The table below gathers 9 crystals of the NiAs type that contain tellurium and gives their lattice parameter c, density and mean nearest-neighbour distance, all calculated with PET-OMat-S in UPET.

```
crystal  c (Å)  density (g/cm³)  mean nearest-neighbour distance (Å)
PtTe     5.649             12.0                                2.831
ZnTe     6.670              6.6                                2.893
CaTe     7.670              4.2                                3.216
BeTe     6.059              5.8                                2.695
AgTe     5.884              7.7                                2.958
NbTe     5.400              7.6                                2.825
LuTe     7.848              9.1                                3.040
MgTe     6.887              4.7                                2.988
CrTe     6.340              6.4                                2.858
```

At one end of the range stands CaTe, whose mean nearest-neighbour distance of 3.216 Å is the largest here. At the other end is BeTe, with 2.695 Å. As a rule, crystals with a larger lattice parameter c here also have a larger mean nearest-neighbour distance, though the pattern is not without exceptions. The comparison between BeTe and PtTe breaks the pattern. The lattice parameter c is 6.059 Å for BeTe and 5.649 Å for PtTe, but the mean nearest-neighbour distance of BeTe, 2.695 Å, is smaller than the 2.831 Å found for PtTe. The same kind of departure appears for CrTe and AgTe. Here CrTe is the crystal with the larger lattice parameter c, at 6.340 Å rather than 5.884 Å, but its mean nearest-neighbour distance, 2.858 Å, is smaller than the 2.958 Å of AgTe. When only one element changes, down a group of the periodic table, the mean nearest-neighbour distance rises each time: BeTe 2.695 Å, MgTe 2.988 Å, CaTe 3.216 Å.